# Calculated Young's modulus and volume per atom in crystals that contain nitrogen

This table covers 9 crystals that contain nitrogen. For each crystal it gives Young's modulus and volume per atom, as calculated with PET-OMat-S+D3(BJ) in UPET 0.3.1.

| crystal | Young's modulus (GPa) | volume per atom (Å³) |
|---|---|---|
| Si3Ge3N8 (C2) | 320.1 | 10.478 |
| YSc3Al2N6 (C2) | 286.6 | 10.968 |
| ScAl2Ga2InN6 (Cm) | 207.8 | 12.182 |
| Si3Ge2SnN8 (Pm) | 198.7 | 11.942 |
| Mg2SiSnN4 (I-4) | 197.1 | 12.206 |
| ScAlGa2In2N6 (P1) | 187.2 | 13.030 |
| ZnSnN2 (F-43m) | 160.0 | 13.707 |
| Hf2N2O (I4/mmm) | 104.5 | 17.174 |
| Zr2BrN2Cl (R3m) | 58.7 | 17.836 |

A higher Young's modulus mostly goes with a smaller volume per atom. This is a tendency, not a strict rule. The tendency fails for ScAl2Ga2InN6 and Si3Ge2SnN8. The Young's modulus is 207.8 GPa for ScAl2Ga2InN6 and 198.7 GPa for Si3Ge2SnN8. The volume per atom is 12.182 Å³ for ScAl2Ga2InN6 and 11.942 Å³ for Si3Ge2SnN8, so that of ScAl2Ga2InN6 is larger.